### Computed in-plane Young's modulus and mean nearest-neighbour distance in sheets that contain nitrogen

The table below lists the in-plane Young's modulus and mean nearest-neighbour distance of 10 sheets that contain nitrogen. I calculated all values with SevenNet-l3i5 in SevenNet 0.13.0.

| crystal | in-plane Young's modulus (N/m) | mean nearest-neighbour distance (Å) |
|---|---|---|
| BN | 241 | 1.45 |
| AlB3N4 | 178 | 1.50 |
| AlB2N3 | 155 | 1.52 |
| AlBN2 | 142 | 1.53 |
| Al2BN3 | 151 | 1.58 |
| Al3BN4 | 127 | 1.62 |
| AlN | 114 | 1.82 |
| ZrHfN2Cl2 | 100 | 2.35 |
| ZrHfBr2N2 | 109 | 2.40 |
| ZrHfI2N2 | 100 | 2.46 |

No crystal in the table has a mean nearest-neighbour distance above that of ZrHfI2N2 (2.46 Å) or below that of BN (1.45 Å). On the whole, in-plane Young's modulus falls as mean nearest-neighbour distance rises in this table, though not in every case. Not every pair fits. The in-plane Young's modulus of Al2BN3 is higher than that of AlBN2 (151 N/m against 142 N/m), although the mean nearest-neighbour distance of Al2BN3 is larger (1.58 Å against 1.53 Å).